Using PBEsol as implemented in SIESTA, we computed the densities of states near the Fermi level of 10 crystals of space group Amm2. The table below summarizes these values. The calculations start from structures that had already been relaxed with r2SCAN. Unlike the other columns, the mean atomic mass comes from the formula rather than from the calculations.

```
crystal,DOS within 0.2 eV of the Fermi level (states/eV per atom),mean atomic mass (u)
Nb3CN2,0.26,53.1
ZrWSi2Ge2,0.35,79.4
TiWSi2Ge2,0.38,72.2
Al3CoNiPt,0.57,65.6
ZrVW2N2,0.59,89.6
Al3NiPtMo,0.66,71.8
Ta3WMo2,0.67,153.1
ZrNbCu2,0.92,77.8
ZrNbAg2,0.96,100.0
ZrNbAu2,1.09,144.5
```

Among these crystals, ZrNbAu2 has the highest density of states near the Fermi level at 1.09 states/eV per atom, while Nb3CN2 has the lowest at 0.26 states/eV per atom. There is a broad tendency for the density of states near the Fermi level to be higher in crystals whose mean atomic mass is higher.

An exception is ZrWSi2Ge2: its mean atomic mass is higher than that of Al3NiPtMo (79.4 u against 71.8 u), yet its density of states near the Fermi level is lower (0.35 states/eV per atom against 0.66 states/eV per atom). For the 5 crystals that contain zirconium, the mean density of states near the Fermi level comes to 0.78 states/eV per atom, against 0.51 states/eV per atom for all others. The density of states near the Fermi level grows steadily along ZrNbCu2 0.92 states/eV per atom, ZrNbAg2 0.96 states/eV per atom, ZrNbAu2 1.09 states/eV per atom, in which only one element changes, each time to the next member down its group.